# Crystals of space group Cmmm: minimum direct gaps

The table below gives minimum direct gaps for 8 crystals of space group Cmmm, calculated with PBEsol using GPAW 26.7.0. All crystal structures were first relaxed with r2SCAN, and the calculations were then done on those structures. The mean atomic mass in the table is not a result of the calculations. It follows directly from the formula.

| crystal | minimum direct gap (eV) | mean atomic mass (u) |
|---|---|---|
| YNbO4 | 2.417 | 41 |
| CsScI4 | 1.526 | 114 |
| CsSbI4 | 1.295 | 127 |
| Sr2Cl2O | 3.741 | 52 |
| Sr2I2O | 2.613 | 89 |
| Mg3ZnTe4 | 0.508 | 81 |
| Sr2Br2O | 3.544 | 70 |
| GeSnO4 | 1.011 | 43 |

The minimum direct gap ranges from 0.508 eV for Mg3ZnTe4 to 3.741 eV for Sr2Cl2O. Within this set, there is no clear link between minimum direct gap and mean atomic mass.

Take the series Sr2Cl2O 3.741 eV, Sr2Br2O 3.544 eV, Sr2I2O 2.613 eV. One element is replaced by the next one down its group each time, and each step lowers the minimum direct gap. Of the crystals in the table, 3 contain strontium. Their minimum direct gap averages 3.299 eV, while the other crystals average 1.351 eV.